Calculated elastic constant C12, elastic constant C11, elastic constant C44 and minimum optical phonon frequency of crystals that contain manganese

We calculate the elastic constant C12, elastic constant C11, elastic constant C44 and minimum optical phonon frequency of 14 crystals that contain manganese with PET-OMat-S, using UPET, and collect the results in the table below.

<table>
<tr><th>crystal</th><th>structure</th><th>C12 (GPa)</th><th>C11 (GPa)</th><th>C44 (GPa)</th><th>min. optical phonon at Γ (cm⁻¹)</th></tr>
<tr><td>MnFe2Ni9</td><td>P4/mmm</td><td>130</td><td>241.7</td><td>134</td><td>113.12</td></tr>
<tr><td>MnGa2PbO6</td><td>P-6m2</td><td>272</td><td>88.7</td><td>43</td><td>-179.09</td></tr>
<tr><td>MnCoPt2</td><td>P3m1</td><td>155</td><td>250.5</td><td>32</td><td>42.14</td></tr>
<tr><td>MnZn2CdO4</td><td>P3m1</td><td>84</td><td>149.4</td><td>28</td><td>49.95</td></tr>
<tr><td>MnFePd6</td><td>Fm-3m</td><td>131</td><td>197.5</td><td>91</td><td>59.74</td></tr>
<tr><td>Mn2NiAgSb2</td><td>R3m</td><td>69</td><td>116.2</td><td>29</td><td>59.28</td></tr>
<tr><td>MnFe2Ni8Pd</td><td>P4mm</td><td>105</td><td>214.4</td><td>127</td><td>105.23</td></tr>
<tr><td>Sr2MnBiO6</td><td>Fm-3m</td><td>78</td><td>224.4</td><td>53</td><td>-161.93</td></tr>
<tr><td>MnCdPI</td><td>P3m1</td><td>36</td><td>54.9</td><td>2</td><td>30.36</td></tr>
<tr><td>Mn3Co5</td><td>Im-3m</td><td>116</td><td>231.4</td><td>108</td><td>158.32</td></tr>
<tr><td>Li2MnZnO4</td><td>P-6m2</td><td>102</td><td>140.7</td><td>56</td><td>105.16</td></tr>
<tr><td>Mn2CuAuAs2</td><td>P-4m2</td><td>103</td><td>85.2</td><td>8</td><td>41.70</td></tr>
<tr><td>Mn2CdNi</td><td>P4/mmm</td><td>59</td><td>133.3</td><td>71</td><td>100.79</td></tr>
<tr><td>Mn2Ni3Pd3</td><td>P4mm</td><td>116</td><td>209.0</td><td>99</td><td>113.05</td></tr>
</table>

Sorting by elastic constant C44, we find that the minimum optical phonon frequency mostly rises along with it. Sr2MnBiO6 departs from this tendency. Its elastic constant C44 is higher than that of MnZn2CdO4 (53 GPa against 28 GPa), but its minimum optical phonon frequency is lower (-161.93 cm⁻¹ against 49.95 cm⁻¹). Another exception concerns MnGa2PbO6 and Mn2CuAuAs2. The elastic constant C44 of MnGa2PbO6 reaches 43 GPa, while that of Mn2CuAuAs2 is 8 GPa, but the minimum optical phonon frequency of MnGa2PbO6 is lower at -179.09 cm⁻¹ compared with 41.70 cm⁻¹ for Mn2CuAuAs2. We list imaginary phonon frequencies as negative numbers. Any negative entry therefore means that the structure is unstable in the given form.